### Results for molybdenum-doped crystals: substitution energy and change in volume per atom

We calculated the substitution energy and change in volume per atom of 14 molybdenum-doped crystals with r2SCAN in the unnamed code and give the results in the table.

```
crystal	crystal structure	defect	substitution energy (eV)	change in volume (%)
HfB2	P6/mmm	Mo-doped, cell of 24 atoms	2.387	-1.611
Ti3Se4	P6_3/m	Mo-doped, cell of 28 atoms	2.085	-0.735
Nb3Ge	Pm-3n	Mo-doped, cell of 32 atoms	0.008	-0.630
Zr3NbC2N2	R-3m	Mo-doped, cell of 32 atoms	1.481	-0.563
TaP	I4_1md	Mo-doped, cell of 36 atoms	0.770	-0.542
TiS	WC type	Mo-doped, cell of 36 atoms	2.417	-0.248
Ti2N	I4_1/amd	Mo-doped, cell of 30 atoms	1.497	-0.236
TiAl6W	P4/mmm	Mo-doped, cell of 32 atoms	-0.681	0.013
ZnS	wurtzite	Mo-doped, cell of 36 atoms	3.699	0.543
SrTiO3	cubic perovskite	Mo-doped, cell of 40 atoms	4.272	0.744
Ta3S5	P1	Mo-doped, cell of 32 atoms	1.176	1.432
NbCr2	cubic Laves	Mo-doped, cell of 24 atoms	0.076	1.543
TaCr2	cubic Laves	Mo-doped, cell of 24 atoms	0.162	1.551
GaN	wurtzite	Mo-doped, cell of 36 atoms	3.764	1.806
```

The largest change in volume per atom in the set belongs to Mo-doped GaN at 1.806 %, the smallest to Mo-doped HfB2 at -1.611 %. Sorted by change in volume per atom, the crystals show no clear pattern in their substitution energies. Each defect is neutral, and its energy assumes that atoms are exchanged with the pure elements.